### Table of effective electron mass and minimum direct gap for crystals of space group C2

The table lists the effective electron mass and minimum direct gap of 15 crystals of space group C2, calculated with GLLB-SC in GPAW 26.7.0. The geometries used here come from an earlier relaxation with r2SCAN. Unlike the other columns, the mean atomic mass is fixed by the formula alone.

| crystal | electron mass (mₑ) | minimum direct gap (eV) | mean atomic mass (u) |
|---|---|---|---|
| Sn2TeS3 | 0.39 | 2.81 | 77 |
| Zr3Ge3N8 | 0.78 | 3.41 | 43 |
| Si5SnC6 | 0.31 | 2.65 | 28 |
| Hf3Si3N8 | 0.73 | 3.68 | 52 |
| Ge3Sn3N8 | 0.16 | 1.75 | 49 |
| GeC3O8 | 0.99 | 7.10 | 20 |
| B3AsO6 | 1.34 | 7.58 | 20 |
| HfSnTe2Se2 | 0.52 | 1.13 | 118 |
| Hf3Ge3N8 | 0.55 | 3.53 | 62 |
| SiGeO4 | 0.70 | 7.70 | 27 |
| Cd4Bi6ICl | 0.26 | 0.80 | 155 |
| Si3Ge3N8 | 0.35 | 4.86 | 30 |
| Si2GeO6 | 0.58 | 8.35 | 25 |
| SiGe3O8 | 0.56 | 6.90 | 31 |
| Zr3Si3N8 | 0.77 | 3.36 | 34 |

The minimum direct gap ranges from 0.80 eV for Cd4Bi6ICl to 8.35 eV for Si2GeO6. Most crystals with a larger minimum direct gap show a lower mean atomic mass.

One exception is Hf3Si3N8 against Si5SnC6: Hf3Si3N8 has the larger minimum direct gap (3.68 eV against 2.65 eV), yet its mean atomic mass is higher (52 u against 28 u). For the 5 crystals that contain oxygen, the mean minimum direct gap is 7.53 eV, compared with 2.80 eV for the others.